Computed band gap, mean nearest-neighbour distance and formation energy, crystals that contain phosphorus

Below are band gap, mean nearest-neighbour distance and formation energy of 11 crystals that contain phosphorus. All values come from HSE06 calculations run in the unnamed plane-wave code.

```
crystal,band gap (eV),mean nearest-neighbour distance (Å),formation energy (eV/atom)
Ag2AsPN4 (I-4),2.72,1.8466,0.2362
Cu3P (ReO3 type),1.44,2.2028,0.0786
GaIn3P4 (Pm-3m),0.00,2.7028,0.0243
Zn3SiGe2P6 (C2),1.13,2.3180,-0.2801
Zn3Si2GeP6 (C2),1.35,2.3005,-0.3096
Al5Ga3As4P4 (Cm),1.09,2.3612,-0.3594
AlSiP3 (Pnma),0.87,2.2527,-0.3866
GaNi5P (P4/mmm),0.00,2.2949,-0.4832
MoP2 (Cmc2_1),0.00,2.2563,-0.6172
Nb2V2Si4As3P (I4mm),0.00,2.5289,-0.6235
Y2TaP3O (Immm),0.00,2.3988,-1.5105
```

The formation energy and the band gap tend to rise together, with some exceptions. Not every pair follows this. For GaIn3P4 the formation energy is 0.0243 eV/atom, for Al5Ga3As4P4 it is −0.3594 eV/atom, yet the band gap of GaIn3P4, at 0.00 eV, is smaller than the 1.09 eV of Al5Ga3As4P4.